### Crystals that contain boron: effective hole masses

For 10 crystals that contain boron we have calculated the effective hole masses with rev-vdW-DF2, using VASP 6.6.1, and the results are collected in the following table. Unlike the other columns, the mean atomic mass is not calculated but follows from the formula alone.

\begin{tabular}{lrrr}
\hline
crystal & structure & mean atomic mass (u) & hole mass (mₑ) \\
\hline
AlBN2 & Pmm2 & 16 & 1.6 \\
B2PN & P-6m2 & 17 & 0.1 \\
B2PN & Pm & 17 & 1.3 \\
Al2B3PN4 & Cm & 17 & 0.4 \\
B6AsN5 & R32 & 17 & 0.4 \\
AlB3P2N2 & Cm & 19 & 0.5 \\
ScBN2 & Cm & 21 & 0.9 \\
Ga2B2PN3 & Pmm2 & 29 & 1.1 \\
InB2N3 & Cmcm & 30 & 0.6 \\
InBN2 & Aem2 & 38 & 1.1 \\
\hline
\end{tabular}

The largest effective hole mass in the table belongs to AlBN2 (1.6 mₑ), the smallest to B2PN (P-6m2) (0.1 mₑ). If one sorts the table by effective hole mass, the mean atomic mass shows no clear pattern along the list. A word of caution is in order: the calculations do not establish that each of these crystals can be made, and some of them exist only on paper.